# Computed density of states near the Fermi level, work function and mean nearest-neighbour distance of selected films that contain nitrogen

Below are the density of states near the Fermi level, work function and mean nearest-neighbour distance of 9 films that contain nitrogen. All values were calculated with PBEsol in VASP.

<table>
<tr><th>crystal</th><th>crystal structure</th><th>film</th><th>DOS within 0.2 eV of the Fermi level (states/eV per atom)</th><th>work function (eV)</th><th>mean nearest-neighbour distance (Å)</th></tr>
<tr><td>ZrHfCN(11-20)</td><td>R3m</td><td>6.5 Å</td><td>0.484</td><td>3.4</td><td>2.1314</td></tr>
<tr><td>Re2N(10-10)</td><td>P6_3/mmc</td><td>9.8 Å</td><td>0.541</td><td>5.4</td><td>2.1257</td></tr>
<tr><td>ZrTaN(100)</td><td>P4/nmm</td><td>4.6 Å</td><td>0.874</td><td>4.1</td><td>2.0787</td></tr>
<tr><td>TiN(001)</td><td>rock salt</td><td>16.8 Å</td><td>0.410</td><td>3.0</td><td>2.0730</td></tr>
<tr><td>Ta5NbN6(10-10)</td><td>P-62m</td><td>13.5 Å</td><td>0.381</td><td>4.7</td><td>2.0433</td></tr>
<tr><td>Ta3CN2(010)</td><td>Ama2</td><td>9.0 Å</td><td>0.477</td><td>4.7</td><td>2.0367</td></tr>
<tr><td>Ti2Mo2CN(100)</td><td>I-4m2</td><td>8.4 Å</td><td>0.739</td><td>4.0</td><td>2.0114</td></tr>
<tr><td>Ag3NO3(010)</td><td>–</td><td>9 Å, N at the surface</td><td>0.406</td><td>5.5</td><td>1.9972</td></tr>
<tr><td>ZrVN2(10-10)</td><td>R-3m</td><td>3.6 Å</td><td>0.489</td><td>3.8</td><td>1.9824</td></tr>
</table>

Comparing the mean nearest-neighbour distance with the density of states near the Fermi level across the table reveals no clear pattern.